Table of volume per atom and formation energy for crystals of space group P6_3/mmc

Listed below are 8 crystals of space group P6_3/mmc. Their volume per atom and formation energy were calculated in the unnamed plane-wave code with PBEsol.

```
crystal  volume per atom (Å³)  formation energy (eV/atom)
CuAgN                  12.488                      0.7543
ScCr2                  14.337                      0.1503
Cr3Ge                  11.838                      0.0179
VRu3                   13.237                     -0.1081
TaMn2                  12.672                     -0.2760
GaInSe3                24.573                     -0.3684
ThAl3                  20.778                     -0.3865
Ti4SiC3                11.295                     -0.9328
```

Formation energy is highest for CuAgN (0.7543 eV/atom) and lowest for Ti4SiC3 (-0.9328 eV/atom). In this table, formation energy does not follow volume per atom in any clear way. Despite close volume per atom values of 12.488 Å³ and 12.672 Å³, CuAgN and TaMn2 differ clearly in formation energy: 0.7543 eV/atom and -0.2760 eV/atom.